Volume per atom, effective hole mass and effective electron mass computed for crystals of space group P3m1

What follows are calculated volume per atom, effective hole mass and effective electron mass for 11 crystals of space group P3m1. I did the calculations in VASP 6.6.1 at the PBE level.

```
crystal	volume per atom (Å³)	hole mass (mₑ)	electron mass (mₑ)
ZrTiGeO6	10.06	1.0	1.56
Al2Ga3BN6	10.46	0.6	0.26
Sc3Al2InN6	13.48	0.6	0.30
Al3Ga2BP6	19.38	0.3	0.20
AlGa4InP6	21.75	0.3	0.19
Mg6SeS5	23.66	0.7	0.25
ZnCdHgS3	24.34	0.2	0.07
Ca2CdHgS4	28.95	0.4	0.15
Mg5HgTe4Se2	32.20	0.2	0.11
MgZn2CdTe4	32.46	0.2	0.09
CsAu3SbCl	35.73	0.3	0.21
```

Of all the crystals here, CsAu3SbCl has the largest volume per atom, 35.73 Å³, and ZrTiGeO6 the smallest volume per atom, 10.06 Å³. There is a loose tendency for crystals with a larger effective electron mass to have a smaller volume per atom. Compare CsAu3SbCl with ZnCdHgS3. The effective electron mass of CsAu3SbCl is 0.21 mₑ, that of ZnCdHgS3 0.07 mₑ, but the volume per atom of CsAu3SbCl, 35.73 Å³, is larger than that of ZnCdHgS3, 24.34 Å³. The 4 crystals that contain aluminium have a mean volume per atom of 16.27 Å³. For the others it is 26.77 Å³.